Worked example: shear modulus and bulk modulus of crystals of space group C2/m

This table gives calculated values of shear modulus and bulk modulus for 15 crystals of space group C2/m. The calculations were done with SevenNet-0 in SevenNet 0.13.0.

| crystal | shear modulus (GPa) | bulk modulus (GPa) |
|---|---|---|
| TaW6 | 35.90 | 285.7 |
| Co3NiIr2 | 69.81 | 234.4 |
| In3Ag5O4 | 8.67 | 45.9 |
| TiO2 | 54.09 | 169.7 |
| Cs3Mg3Br7Cl2 | 7.17 | 16.0 |
| La8TeSe2SO8 | 38.11 | 79.1 |
| Sc5AlN6 | 110.08 | 196.3 |
| LiCuAgSe2 | 14.64 | 44.9 |
| Al5Ni3Cu2 | 37.44 | 124.1 |
| Co2NiPt3 | 71.00 | 228.4 |
| Pb2OF5 | 15.69 | 36.4 |
| SiGeSn2O8 | 107.90 | 215.8 |
| Al5Ni4Cu | 44.50 | 133.9 |
| GdGa3O6 | 52.85 | 120.0 |
| YSc2N3 | 102.45 | 192.8 |

As a rule, crystals with a higher shear modulus also have a higher bulk modulus, though there are exceptions. Compare TiO2 with TaW6. Although TiO2 has the higher shear modulus of the two (54.09 GPa and 35.90 GPa), its bulk modulus of 169.7 GPa is lower than the 285.7 GPa of TaW6.

Comparing Sc5AlN6 with Co3NiIr2 gives another counter-example. Of the two, Sc5AlN6 has the higher shear modulus, 110.08 GPa rather than 69.81 GPa, and yet the bulk modulus of Sc5AlN6, 196.3 GPa, is lower than the 234.4 GPa found for Co3NiIr2. The highest bulk modulus in this table is that of TaW6, 285.7 GPa, while the lowest is that of Cs3Mg3Br7Cl2, 16.0 GPa.